Computed density, estimated Vickers hardness and Poisson's ratio in crystals that contain gallium

For 10 crystals that contain gallium, the density, estimated Vickers hardness and Poisson's ratio were calculated with PET-OMAD-S in UPET, and the results are collected in the table. The mean atomic mass requires no calculation beyond the formula, so it is not a computed result.

| crystal | structure | density (g/cm³) | estimated Vickers hardness (GPa) | Poisson's ratio | mean atomic mass (u) |
|---|---|---|---|---|---|
| Ga3In4BSb8 | P3m1 | 5.74 | 3 | 0.303 | 103.3 |
| Ga3InSb4 | Pmm2 | 5.62 | 4 | 0.279 | 101.4 |
| Al2GaIn2Sb4As | C2 | 5.11 | 4 | 0.286 | 91.5 |
| Ga2In3As5 | Cm | 5.50 | 4 | 0.285 | 85.9 |
| Al2GaInB2Sb6 | C2 | 5.34 | 4 | 0.294 | 82.6 |
| Al3Ga2Sb4As | Imm2 | 4.70 | 4 | 0.269 | 78.2 |
| Ga7Sb3As2P2 | P1 | 5.24 | 5 | 0.255 | 76.1 |
| AlGaAsP | I2_12_12_1 | 3.91 | 6 | 0.271 | 50.7 |
| Ga3InN4 | Cm | 6.37 | 12 | 0.289 | 47.5 |
| GaB2N3 | Imm2 | 4.99 | 34 | 0.194 | 22.2 |

The estimated Vickers hardness ranges from 3 GPa for Ga3In4BSb8 to 34 GPa for GaB2N3. The mean atomic mass and the estimated Vickers hardness broadly move in opposite directions: where the mean atomic mass is higher, the estimated Vickers hardness is mostly lower.